The table below collects the mean nearest-neighbour distance, density and formation energy for 17 crystals that contain indium, computed with PBE+D4 in CP2K 2026.2. Keep in mind that the mean atomic mass is not an output of the calculations, because the formula fixes it.

```
crystal	structure	mean nearest-neighbour distance (Å)	density (g/cm³)	formation energy (eV/atom)	mean atomic mass (u)
GaInSbN	P3m1	2.2006	6.08	0.1016	80.1
In3SbPN	Imm2	2.4484	5.71	0.0944	85.2
In2PN	Pmc2_1	2.2859	5.59	-0.0310	68.7
AlGa2In3Sb6	P31m	2.7147	5.35	-0.0344	103.5
AlGaIn3Sb5	Cm	2.7190	5.34	-0.0653	105.0
AlGa3In2Sb6	P31m	2.6881	5.33	-0.0688	99.7
In2SbAs	P1	2.7005	5.54	-0.1051	106.6
In3SbAs2	I-4m2	2.6957	5.53	-0.1082	102.7
GaInSbAs	Pmm2	2.5959	5.48	-0.1197	95.3
Al2In2SbAs2N	Pmm2	2.3307	5.16	-0.1374	71.2
In3Au5O4	C2/m	2.1460	9.79	-0.1481	116.1
In6As5P	Pm	2.6237	5.35	-0.1804	91.2
GaInTe2	P6_3mc	2.6980	5.57	-0.3702	109.9
ZnIn2Se4	spinel	2.5741	5.78	-0.5361	87.3
In2SeS	P-3m1	2.6033	5.07	-0.5615	85.2
ZnIn2Se4	I-4	2.5237	5.40	-0.5758	87.3
Al2GaInN4	Pm	1.9237	5.13	-0.8911	36.8
```

- Nothing in the table has a mean nearest-neighbour distance above that of AlGaIn3Sb5, 2.7190 Å, or below that of Al2GaInN4, 1.9237 Å.
- Most of the time, the crystal with the higher mean atomic mass is also the one with the larger mean nearest-neighbour distance.
- One exception is In3Au5O4 against In6As5P: In3Au5O4 has the higher mean atomic mass (116.1 u against 91.2 u), yet its mean nearest-neighbour distance is smaller, 2.1460 Å against 2.6237 Å.